# Calculated density of states near the Fermi level and defect formation energy of point defects in crystals that contain molybdenum

The table below lists the density of states near the Fermi level and defect formation energy of 10 point defects in crystals that contain molybdenum, which we calculate with PBE in Quantum ESPRESSO 7.5.

```
crystal      crystal structure                                                       defect  DOS within 0.4 eV of the Fermi level (states/eV per atom)  defect formation energy (eV)
VMoN2                    P-3m1                           V-on-Mo antisite, cell of 36 atoms                                                        0.5                        -1.206
Ni2RuMo3Si3               P3m1  Ru-on-Ni antisite (next to 5 Mo and 3 Si), cell of 36 atoms                                                        0.5                         0.260
AlMo3                    Pm-3n                          Mo-on-Al antisite, cell of 32 atoms                                                        0.5                         0.833
NbMoCN                    P3m1                          Mo-on-Nb antisite, cell of 36 atoms                                                        0.4                         0.990
ZrMoN2                   P-6m2                             C interstitial, cell of 33 atoms                                                        0.4                         1.436
Al10WMo                   P312                   Al vacancy (site 3 of 5), cell of 35 atoms                                                        0.3                         1.916
TiMoN2                    P3m1                   Mo vacancy (site 1 of 2), cell of 31 atoms                                                        0.5                         1.933
TaCo6Mo                 P4/mmm         Co vacancy (next to 8 Co and 4 Mo), cell of 31 atoms                                                        0.9                         2.137
LiInMo3O8                 P3m1    O vacancy (next to 1 In, 1 Li and 2 Mo), cell of 25 atoms                                                        0.0                         4.584
ZrHfMo4                  F-43m                                 Zr vacancy, cell of 23 atoms                                                        0.8                         5.433
```

Sorting by defect formation energy does not bring the density of states near the Fermi level values into any clear order.

Defect energies on this page are for neutral defects, with atoms exchanged with the pure elements.